Calculated ionisation energy and minimum direct gap of films with (001) faces

The table gives calculated values for 11 films with (001) faces. It shows the ionisation energy and minimum direct gap. We used HSE06@PBE in GPAW for all of them. Before these calculations, the structures had been relaxed with a different method, r2SCAN.

| crystal | crystal structure | film | ionisation energy (eV) | minimum direct gap (eV) |
|---|---|---|---|---|
| NaBF4(001) | Cmcm | 10.4 Å | 11.101 | 10.311 |
| CsReO4(001) | I4_1/amd | 14.7 Å | 8.508 | 5.889 |
| MgHf2O5(001) | Cmcm | 15.5 Å | 6.661 | 5.426 |
| Al2Ge2O7(001) | C2/c | 4.6 Å | 7.897 | 5.155 |
| MgSe(001) | rock salt | 5.4 Å | 6.106 | 3.465 |
| MgGeO3(001) | Pnma | 7.4 Å | 7.995 | 3.460 |
| AlGaS3(001) | C2/m | 13.5 Å | 7.209 | 2.664 |
| InCl(001) | Cmcm | 13.4 Å | 5.400 | 2.359 |
| PbS(001) | rock salt | 5.9 Å | 4.891 | 2.303 |
| Sr2PdO3(001) | Immm | 12.7 Å | 4.091 | 2.206 |
| YN(001) | rock salt | 12.1 Å | 3.933 | 1.356 |

Crystals with a higher ionisation energy mostly have a larger minimum direct gap as well. This is a trend, not a strict rule. MgGeO3(001) does not fit the trend when compared with MgHf2O5(001). It has the higher ionisation energy of the two (7.995 eV and 6.661 eV). However, its minimum direct gap is smaller (3.460 eV and 5.426 eV). NaBF4(001) has the largest minimum direct gap in the table, at 10.311 eV. YN(001) has the smallest minimum direct gap, at 1.356 eV.